### The band gaps of crystals of four elements from calculation

This table holds calculated band gaps for 9 crystals of four elements. The calculations used LDA+U and were run in Quantum ESPRESSO. I took the structures from an earlier relaxation with PBE. I did not calculate the mean atomic mass. It comes directly from the chemical formula.

| crystal | structure | band gap (eV) | mean atomic mass (u) |
|---|---|---|---|
| Li2H2SO | Pm | 2.906 | 11 |
| Na2H2SO | Pm | 2.569 | 16 |
| KLaTi2O6 | Amm2 | 2.385 | 37 |
| Ag2H2SO | Pm | 0.000 | 44 |
| KLaHf2O6 | Amm2 | 3.497 | 63 |
| Zn3CdSe2S2 | P3m1 | 0.479 | 66 |
| LaAgSO | P4/nmm | 1.165 | 74 |
| ZrHfTi2Se8 | Cmm2 | 0.000 | 83 |
| Cd4Hg2TeS5 | P3m1 | 0.000 | 95 |

Crystals that contain oxygen (6 of them) average 2.087 eV in band gap, while the others average 0.160 eV. Where the mean atomic mass is higher, the band gap is mostly smaller. LaAgSO does not follow this: its mean atomic mass is higher than that of Ag2H2SO (74 u against 44 u), yet its band gap is larger (1.165 eV against 0.000 eV). I found a further exception in KLaHf2O6 and Na2H2SO. The mean atomic mass of KLaHf2O6 is higher (63 u versus 16 u for Na2H2SO), but its band gap is larger than that of Na2H2SO (3.497 eV versus 2.569 eV).